# Computed band gaps of crystals of 5 elements

For 11 crystals of 5 elements, band gaps were computed with PBE, using VASP, and are collected below. No relaxation was part of these runs. The structures had already been relaxed with LDA. The column for mean atomic mass is fixed by each formula and was not calculated.

| crystal | band gap (eV) | mean atomic mass (u) |
|---|---|---|
| Bi4Sb4Te10SeS (P1) | 0.19 | 135 |
| Ba2ScGaO4F2 (I4/mmm) | 3.69 | 49 |
| TaCrWAsP2 (Cm) | 0.00 | 92 |
| LaYTaNbO8 (C2) | 3.85 | 52 |
| TiTaNbVO8 (Cm) | 0.00 | 42 |
| Ba4Hf2TiPbO12 (I4/mmm) | 2.21 | 68 |
| Ba2GaFeO4F2 (I4/mmm) | 0.00 | 50 |
| Ba2GaInO4F2 (I4/mmm) | 1.58 | 56 |
| TiNbVWO8 (Cm) | 0.00 | 42 |
| Sc2AlGaIn2N6 (C2) | 2.28 | 42 |
| HfSi2GeSn2N8 (Pm) | 1.67 | 47 |

For this set, band gap shows no obvious dependence on mean atomic mass.